The table gives mean nearest-neighbour distance, density and density of states near the Fermi level for 7 crystals of four elements, calculated with r2SCAN+rVV10 in VASP. Mean atomic mass is not a calculated result. It follows from the formula.

```
crystal      structure  mean atomic mass (u)  mean nearest-neighbour distance (Å)  density (g/cm³)  DOS within 0.2 eV of the Fermi level (states/eV per atom)
TaMo2Te4Se2       P3m1                115.69                                 2.68            7.606                                                        0.4
GeBi2Te2Se2       R-3m                129.10                                 2.90            7.596                                                        0.4
HfMoTe2Se2        P3m1                114.60                                 2.67            7.499                                                        0.3
AlPd3Bi2Cl2      I-4m2                104.39                                 2.70            7.957                                                        0.3
Pt2Te2SeS           Pm                126.07                                 2.55            9.537                                                        0.3
Ga3In2As4N         R3m                 75.25                                 2.36            5.571                                                        0.1
CaZnGeAs2        P-6m2                 65.59                                 2.60            4.377                                                        0.0
```

Of the crystals listed, GeBi2Te2Se2 has the largest mean nearest-neighbour distance (2.90 Å). The smallest belongs to Ga3In2As4N (2.36 Å). On the whole, the mean nearest-neighbour distance is larger where the density of states near the Fermi level is higher. Not every pair follows the tendency. TaMo2Te4Se2 has a higher density of states near the Fermi level than AlPd3Bi2Cl2 (0.4 states/eV per atom and 0.3 states/eV per atom), but its mean nearest-neighbour distance is smaller (2.68 Å and 2.70 Å).